Selected crystals of space group R3m that contain silicon: calculated mean nearest-neighbour distance, Fermi velocity and density of states near the Fermi level

Values of mean nearest-neighbour distance, Fermi velocity and density of states near the Fermi level are given for 6 crystals of space group R3m that contain silicon. They were obtained from PBEsol calculations run in VASP. These results do not establish that every crystal listed can be made. Some of the crystals exist only on paper.

```
crystal,mean nearest-neighbour distance (Å),mean Fermi velocity (×10⁵ m/s),DOS within 0.2 eV of the Fermi level (states/eV per atom)
HfCrSiC,2.18,2.35,0.60
HfTiSi,2.49,2.48,0.43
NbWSiC,2.26,4.03,0.77
TaWSiC,2.26,4.29,0.71
HfTiSiN,2.27,4.71,0.55
MgSiGe,2.59,7.88,0.27
```

Of the crystals listed, MgSiGe has the largest mean nearest-neighbour distance (2.59 Å) and HfCrSiC the smallest (2.18 Å). A higher density of states near the Fermi level mostly goes with a smaller mean nearest-neighbour distance in these crystals. A deviation: NbWSiC has density of states near the Fermi level 0.77 states/eV per atom and mean nearest-neighbour distance 2.26 Å, while HfCrSiC has density of states near the Fermi level 0.60 states/eV per atom and mean nearest-neighbour distance 2.18 Å. Although the density of states near the Fermi level of NbWSiC is higher, its mean nearest-neighbour distance is larger.